### Density, shear modulus and volume per atom across a set of crystals of four elements

Here are the density, shear modulus and volume per atom I got for 10 crystals of four elements. All values were calculated in GPAW with r2SCAN.

```
crystal      structure  density (g/cm³)  shear modulus (GPa)  volume per atom (Å³)
Zn2InCuS4        I-42m              4.5                 31.5                 20.33
Cs2AgBiBr6       Fm-3m              4.8                  9.7                 36.57
LiLaCdP2          Pmmm              5.3                 37.1                 20.05
Ga2InSb2P        I-4m2              5.3                 32.6                 27.64
Mg2AlCuSe4       I-42m              3.9                 21.9                 23.96
Cs2Li2Br3Cl       P4mm              3.5                  7.1                 32.52
Al3Ga3As5P        P3m1              4.3                 47.2                 22.51
Ga2InSb2As       I-4m2              5.5                 31.4                 28.61
Zn2Hg2SeS3        Pmm2              6.3                 21.8                 23.42
Cd4TeSeS2           Pm              5.3                 16.1                 28.31
```

- Al3Ga3As5P had the highest shear modulus in the table (47.2 GPa), and Cs2Li2Br3Cl had the lowest shear modulus (7.1 GPa).
- The shear modulus and the volume per atom tended to move in opposite directions: where the shear modulus was higher, the volume per atom was mostly smaller.
- This did not hold for Ga2InSb2P compared with Zn2Hg2SeS3. With a higher shear modulus of 32.6 GPa against 21.8 GPa, Ga2InSb2P still had a larger volume per atom, 27.64 Å³ against 23.42 Å³.
- Averaged over the 3 crystals that contain phosphorus, the shear modulus was 39.0 GPa. For the others the mean was 19.9 GPa.
- Similar shear modulus did not mean similar volume per atom here: Zn2InCuS4 and Ga2InSb2As had 31.5 GPa and 31.4 GPa, but 20.33 Å³ and 28.61 Å³.